## Results for crystals that contain magnesium: density and volume per atom

The following table presents the density and volume per atom of 11 crystals that contain magnesium, as calculated with r2SCAN using VASP 6.6.1. Of the quantities listed, the mean atomic mass alone is taken from the formula and not from the calculations.

```
crystal,mean atomic mass (u),density (g/cm³),volume per atom (Å³)
MgCd5 (P-62m),97.7,7.6,21.4
MgCd2HgSe4 (Cm),95.7,5.6,28.4
Mg2Cd2Te3Se (Fmm2),91.9,4.7,32.6
Mg2ZnCd3S6 (P2/m),53.6,4.6,19.3
Mg2Zn2SeS3 (R3m),44.3,3.4,21.8
Mg2Co3Cu3C2 (P-4m2),44.0,6.6,11.2
MgZn2CdO4 (P3m1),41.4,5.3,12.9
Mg2Cu (P6_222),37.4,3.5,17.7
Mg5Zn2S7 (Immm),34.1,3.3,17.2
MgGeN2 (R-3m),31.2,5.5,9.4
MgFeO2 (P4/mmm),28.0,4.9,9.6
```

The volume per atom ranges from 9.4 Å³ for MgGeN2 to 32.6 Å³ for Mg2Cd2Te3Se. As a rule, though with some deviations, the crystals whose volume per atom is larger are also those whose mean atomic mass is higher. A counterexample is provided by Mg2Cd2Te3Se and MgCd5. With a volume per atom of 32.6 Å³, Mg2Cd2Te3Se exceeds the 21.4 Å³ of MgCd5 in this respect, yet its mean atomic mass is lower: 91.9 u, as opposed to 97.7 u for MgCd5.